**Calculated minimum direct gap and effective electron mass of crystals that contain antimony**

For 14 crystals that contain antimony, the minimum direct gap and effective electron mass were calculated with PBEsol using SIESTA 5.4.2 and are given below. Prior to these calculations, the structures were relaxed with r2SCAN.

| crystal | structure | minimum direct gap (eV) | electron mass (mₑ) |
|---|---|---|---|
| Mg2Ge2Sb3P | C2 | 0.476 | 0.06 |
| Al4Sb3As | R3m | 0.475 | 0.11 |
| Nb2SbPO10 | Pm | 1.331 | 0.75 |
| Sc2NbSbO8 | Cm | 3.388 | 0.98 |
| TlSbO3 | R-3 | 1.071 | 0.67 |
| BiSbO3 | R-3 | 2.350 | 0.73 |
| LaSc2SbO6 | R32 | 1.093 | 0.47 |
| NbIn2SbO8 | Cm | 1.863 | 0.36 |
| NaSb3H2O9 | P-1 | 1.895 | 0.40 |
| TaSbO5 | I4mm | 2.004 | 0.95 |
| LuSbO3 | R-3 | 3.174 | 0.65 |
| K2NbSbO6 | Pmm2 | 1.399 | 0.23 |
| NbAl2SbO8 | Cm | 3.018 | 0.60 |
| Zn2Ge2SbAsP2 | P1 | 0.500 | 0.05 |

Values of minimum direct gap extend from 0.475 eV, calculated for Al4Sb3As, up to 3.388 eV, calculated for Sc2NbSbO8. A general tendency is observed for the effective electron mass and the minimum direct gap to rise together. An exception is formed by Nb2SbPO10 and NbAl2SbO8: Nb2SbPO10 has the larger effective electron mass (0.75 mₑ against 0.60 mₑ), yet its minimum direct gap is smaller (1.331 eV against 3.018 eV). Calculations of this kind do not show whether all of these crystals can be made, and some of them exist only on paper.